The table contains 7 crystals that contain antimony. For each crystal it shows the shear modulus, longitudinal speed of sound, Debye temperature and Poisson's ratio, calculated with MACE-MPA-0+D3(BJ) in MACE.

<table>
<tr><th>crystal</th><th>shear modulus (GPa)</th><th>longitudinal speed of sound (km/s)</th><th>elastic Debye temperature (K)</th><th>Poisson's ratio</th></tr>
<tr><td>CaSbAsO6 (P312)</td><td>62</td><td>6.4</td><td>508</td><td>0.279</td></tr>
<tr><td>LaIn2SbO6 (P-3m1)</td><td>47</td><td>5.4</td><td>366</td><td>0.330</td></tr>
<tr><td>Al3Ga3SbAs5 (Cm)</td><td>32</td><td>5.1</td><td>308</td><td>0.310</td></tr>
<tr><td>Ga2SbAs (Pmc2_1)</td><td>31</td><td>4.3</td><td>267</td><td>0.284</td></tr>
<tr><td>GaInSb2 (P-4m2)</td><td>21</td><td>3.7</td><td>202</td><td>0.316</td></tr>
<tr><td>GaInSb2 (R3m)</td><td>20</td><td>3.7</td><td>201</td><td>0.314</td></tr>
<tr><td>GaIn4Sb3As2 (Cm)</td><td>19</td><td>3.6</td><td>196</td><td>0.327</td></tr>
</table>

If the crystals are sorted by shear modulus, they come out in exactly the same order as when sorted by Debye temperature. There is no exception. Split the table in two groups. The 4 crystals that contain indium have a mean shear modulus of 27 GPa, and all others have a mean of 42 GPa.